### Crystals that contain platinum: mean nearest-neighbour distance, density of states near the Fermi level, degree of spin polarisation near the Fermi level and formation energy

Below are 6 crystals that contain platinum. The columns give their mean nearest-neighbour distance, density of states near the Fermi level, degree of spin polarisation near the Fermi level and formation energy. These values come from rev-vdW-DF2 calculations in VASP 6.6.1.

\begin{tabular}{lrrrrr}
\hline
crystal & structure & mean nearest-neighbour distance (Å) & DOS within 0.2 eV of the Fermi level (states/eV per atom) & degree of spin polarisation (\%) & formation energy (eV/atom) \\
\hline
MnPtTeS & R3m & 2.37 & 0.444 & 52 & -0.17 \\
VPtTe2Se2 & P2/m & 2.60 & 0.592 & 45 & -0.36 \\
ZrPtMoSe6 & R3 & 2.58 & 0.480 & 66 & -0.60 \\
NiPt3 & Cu3Au type & 2.73 & 1.644 & 40 & -0.06 \\
MnPtAs & P4\_2/mmc & 2.61 & 0.457 & 11 & -0.05 \\
VPtTe2Se2 & P-6m2 & 2.63 & 0.690 & 24 & -0.13 \\
\hline
\end{tabular}

- Crystals with a higher degree of spin polarisation near the Fermi level mostly have a lower formation energy. This is a tendency, not a strict rule.
- Compare MnPtTeS with VPtTe2Se2 (P2/m). The degree of spin polarisation near the Fermi level is higher for MnPtTeS, at 52 % against 45 %. The formation energy of MnPtTeS, -0.17 eV/atom, is nevertheless higher than that of VPtTe2Se2 (P2/m), -0.36 eV/atom.
- The degree of spin polarisation near the Fermi level ranges from 11 % to 66 %. The low end is MnPtAs. The high end is ZrPtMoSe6.